Data on point defects in crystals that contain tungsten: change in volume per atom and distance to the site's neighbours

Listed here are 13 point defects in crystals that contain tungsten with their change in volume per atom and distance to the site's neighbours. All values were calculated with MACE-MPA-0 in MACE 0.3.16.

| crystal | crystal structure | defect | change in volume (%) | mean distance to neighbours (Å) |
|---|---|---|---|---|
| W3Si5Ge | Imm2 | As-doped, cell of 27 atoms | 0.862 | 2.68 |
| Zr3W3C5 | Cm | 16.7% Hf | −0.404 | 2.26 |
| W2Mo | I4/mmm | Fe-doped, cell of 27 atoms | −0.595 | 2.72 |
| WMoSi2Ge2 | P4mm | Re-doped, cell of 24 atoms | −0.808 | 2.67 |
| WMoO6 | P4mm | 4.17% N | 1.111 | 1.76 |
| W3MoO12 | P4mm | V-doped, cell of 32 atoms | −0.906 | 1.86 |
| WMo7N8 | Pmm2 | 12.5% P | 5.724 | 2.35 |
| WSiGe | I4mm | In-doped, cell of 27 atoms | 1.533 | 2.76 |
| WB2 | P6_3/mmc | 25% Ta | 1.000 | 2.42 |
| Ti3Ir2W3 | Pmm2 | 8.33% Ta | 0.589 | 2.91 |
| W3Mo2 | Fmmm | 8.33% Nb | 0.674 | 2.76 |
| W | Pm-3n | Hf-doped, cell of 32 atoms | 1.118 | 2.87 |
| Ni4W | I4/m | Pt-doped, cell of 30 atoms | 1.520 | 2.61 |

The change in volume per atom ranges from −0.906 % for V-doped W3MoO12 to 5.724 % for WMo7N8 with 12.5% P. In this set of crystals, the change in volume per atom does not follow the distance to the site's neighbours in any clear way.